Collected below are 10 films with (100) faces and their mean nearest-neighbour distance and surface energy, each value the result of a rigid-ion Morse calculation in LAMMPS.

```
crystal         crystal structure    film  mean nearest-neighbour distance (Å)  surface energy (J/m²)
MgSiO3(100)                  C2/m   6.3 Å                                 1.71                   0.87
SiGeO4(100)                  Cmmm  15.3 Å                                 1.79                   2.00
TiGeO4(100)               P-42_1m   9.1 Å                                 1.84                   1.94
ZrGeO4(100)                 I-4m2   7.6 Å                                 1.87                   1.78
ZrTiO4(100)               P-42_1m   9.5 Å                                 1.92                   2.12
MgZn2O3(100)               Cmc2_1   9.7 Å                                 1.94                   1.28
Mg4ZnO5(100)                 C2/m  12.9 Å                                 2.02                   2.87
ZrO2(100)                I4_1/amd   6.0 Å                                 2.04                   2.07
Li2MgZrO4(100)              I-4m2   6.3 Å                                 2.06                   1.36
Mg2ZnO3(100)                 C2/m  19.2 Å                                 2.10                   1.06
```

Looking at surface energy alone, Mg4ZnO5(100) leads with 2.87 J/m², and MgSiO3(100) trails with 0.87 J/m². Whatever connection there may be between surface energy and mean nearest-neighbour distance, it does not show up in these numbers.